## Table of minimum direct gaps for crystals of three elements

Below are the minimum direct gaps of 9 crystals of three elements. These were computed, not measured. We used LAK as run in VASP. A prior relaxation with PBEsol supplied the crystal structures. We did not calculate the mean atomic mass. We read it off the chemical formula.

```
crystal            mean atomic mass (u)  minimum direct gap (eV)
ScBiO3 (R3m)                         60                    3.937
HgAs2O6 (P-31m)                      50                    2.269
Sn2OF5 (C2/m)                        44                    2.889
Ba3Zr2O7 (I4/mmm)                    59                    3.997
AlIn2Sb3 (I-4m2)                    104                    0.946
GaAlAs2 (P-4m2)                      62                    2.037
Tl4PbI6 (Pbam)                      162                    2.704
Ga5As4P (R3m)                        68                    1.593
Li2ZrF6 (P-31m)                      24                    7.628
```

A higher mean atomic mass generally went with a smaller minimum direct gap. This was a tendency, not a strict rule. An exception appeared with ScBiO3. Its mean atomic mass of 60 u exceeded the 50 u of HgAs2O6. Its minimum direct gap of 3.937 eV was nonetheless larger than that of HgAs2O6, which was 2.269 eV. Another case went against the trend. We compared Ba3Zr2O7 with Sn2OF5. The mean atomic mass was higher for Ba3Zr2O7 (59 u against 44 u). The minimum direct gap of Ba3Zr2O7 was larger than that of Sn2OF5, though (3.997 eV against 2.889 eV). Of all the crystals, Li2ZrF6 reached the largest minimum direct gap: 7.628 eV. AlIn2Sb3 had the smallest minimum direct gap: 0.946 eV.